The table lists the densities of states near the Fermi level of 7 crystals of the Cu3Au type, calculated with SCAN in GPAW 26.7.0. The structures are relaxed with PBEsol first and then used as they are. The calculations do not produce the mean atomic mass. The formula determines it.

| crystal | mean atomic mass (u) | DOS within 0.2 eV of the Fermi level (states/eV per atom) |
|---|---|---|
| Pt3Pb | 198.1 | 0.28 |
| AgPt3 | 173.3 | 0.74 |
| ZnPt3 | 162.7 | 0.69 |
| LiPt3 | 148.0 | 0.50 |
| LuIn3 | 129.9 | 0.40 |
| Ti3Ag | 62.9 | 1.60 |
| VZn3 | 61.8 | 0.44 |

The density of states near the Fermi level ranges from 0.28 states/eV per atom for Pt3Pb up to 1.60 states/eV per atom for Ti3Ag. The mean atomic mass gives no useful indication of the density of states near the Fermi level here.